We calculated the maximum atomic spin moment, gap between filled and empty levels and defect formation energy of 14 nitrogen interstitials. The calculations used PBEsol and were run in VASP 6.6.1.

| crystal | crystal structure | defect | max. spin moment of an atom (μB) | gap between filled and empty levels (eV) | defect formation energy (eV) |
|---|---|---|---|---|---|
| GaInN2 | Cm | N interstitial, cell of 37 atoms | 0.286 | 0.00 | 3.18 |
| Al2GaN3 | P-3m1 | N interstitial, cell of 25 atoms | 0.203 | 0.00 | 4.78 |
| Sc3InN4 | Cmmm | N interstitial, cell of 33 atoms | 0.224 | 0.00 | 3.48 |
| Al4InN5 | R-3m | N interstitial, cell of 41 atoms | 0.214 | 0.00 | 4.43 |
| BN | zinc blende | N interstitial, cell of 55 atoms | 0.272 | 0.00 | 12.02 |
| Mg3NF3 | Pm-3m | N interstitial, cell of 29 atoms | 0.300 | 0.00 | 4.37 |
| Mg4HfN4 | P-43m | N interstitial, cell of 37 atoms | 0.300 | 0.10 | 1.62 |
| AlN | zinc blende | N interstitial, cell of 33 atoms | 0.425 | 0.17 | 8.17 |
| Sc2AlGaN4 | P3m1 | N interstitial, cell of 33 atoms | 0.256 | 0.22 | 2.50 |
| ScGaInN3 | Imm2 | N interstitial, −2.4% biaxial strain in the (001) plane, cell of 31 atoms | 0.233 | 0.29 | 1.95 |
| ScGaN2 | P3m1 | N interstitial, cell of 37 atoms | 0.356 | 0.34 | 2.32 |
| SrMg2N2 | P4mm | N interstitial, cell of 31 atoms | 0.263 | 0.37 | 0.56 |
| MnTe | Cmc2_1 | N interstitial, cell of 33 atoms | 4.067 | 0.51 | -0.03 |
| NaH2N | Fddd | N interstitial, cell of 33 atoms | 0.322 | 1.14 | 1.50 |

The gap between filled and empty levels and the defect formation energy tend to move in opposite directions. A larger gap between filled and empty levels usually comes with a lower defect formation energy. An exception to the trend: the N interstitial in AlN has a larger gap between filled and empty levels than the N interstitial in GaInN2 (0.17 eV against 0.00 eV), but a higher defect formation energy (8.17 eV against 3.18 eV).

The defects are neutral. Their energies are for atoms exchanged with the pure elements.